All values in this table were calculated with PBEsol, using CP2K 2026.2. It covers the lattice parameter a and minimum direct gap of 9 crystals of space group Fm-3m that contain chlorine.

| crystal | a (Å) | minimum direct gap (eV) |
|---|---|---|
| K2TlBiCl6 | 11.296 | 1.7 |
| Cs2AgBiCl6 | 10.745 | 2.6 |
| Cs2NaYCl6 | 10.669 | 5.1 |
| Cs2YAgCl6 | 10.601 | 4.0 |
| Rb2PdCl6 | 9.857 | 1.1 |
| Cs2TeCl6 | 10.494 | 2.7 |
| Cs2TlBiCl6 | 11.354 | 1.7 |
| Rb2TlBiCl6 | 11.314 | 1.7 |
| Li2TlBiCl6 | 11.246 | 1.4 |

The lattice parameter a did not follow the minimum direct gap in any evident way. The minimum direct gap was largest for Cs2NaYCl6 (5.1 eV) and smallest for Rb2PdCl6 (1.1 eV).